**Calculated density of states near the Fermi level, change in volume per atom and distance to the site's neighbours of point defects in crystals that contain phosphorus**

Below are the density of states near the Fermi level, change in volume per atom and distance to the site's neighbours of 15 point defects in crystals that contain phosphorus. All values come from calculations with PBE in VASP 6.6.1.

| crystal | crystal structure | defect | DOS within 0.4 eV of the Fermi level (states/eV per atom) | change in volume (%) | mean distance to neighbours (Å) |
|---|---|---|---|---|---|
| Al3B4PN6 | Imm2 | 16.7% C | 0.137 | 3.1 | 1.660 |
| Al2Ga4PN5 | P3m1 | 5% O | 0.081 | 0.8 | 2.033 |
| AlGa5PN5 | P3m1 | 20% O | 0.137 | 3.3 | 2.071 |
| Fe2P | P4/nmm | 25% Mn | 0.957 | 3.1 | 2.313 |
| Ga3AsPN | P3m1 | Si-doped, cell of 24 atoms | 0.149 | 0.4 | 2.360 |
| Ir2P | antifluorite | Co-doped, cell of 24 atoms | 0.373 | −1.1 | 2.377 |
| CsMn2P2 | I4/mmm | As-doped, cell of 25 atoms | 0.675 | 0.9 | 2.393 |
| ZnGeAsP | R3m | 14.3% Al | 0.237 | 0.6 | 2.428 |
| CaCuP | P6_3/mmc | 25% Cd | 0.248 | 7.2 | 2.530 |
| BaPtP | P2_13 | S-doped, cell of 24 atoms | 0.416 | 0.4 | 2.534 |
| TaNbP2 | Pmm2 | 25% Hf | 0.334 | 1.7 | 2.612 |
| TaP | WC type | 25% Te, −1.2% biaxial strain in the (0001) plane | 0.340 | 5.1 | 2.671 |
| Ga5Sb4P | R3m | 6.67% Ge | 0.122 | 0.9 | 2.709 |
| In2SbP | R3m | 25% S | 0.155 | 2.1 | 2.745 |
| In2PTe | R-3m | Se-doped, cell of 28 atoms | 0.254 | 1.4 | 2.954 |

Of the crystals in the table, CaCuP with 25% Cd has the largest change in volume per atom (7.2 %) and Co-doped Ir2P has the smallest change in volume per atom (−1.1 %). Sorting the crystals by change in volume per atom leaves the distance to the site's neighbours without any clear order, so the two appear unrelated in this set.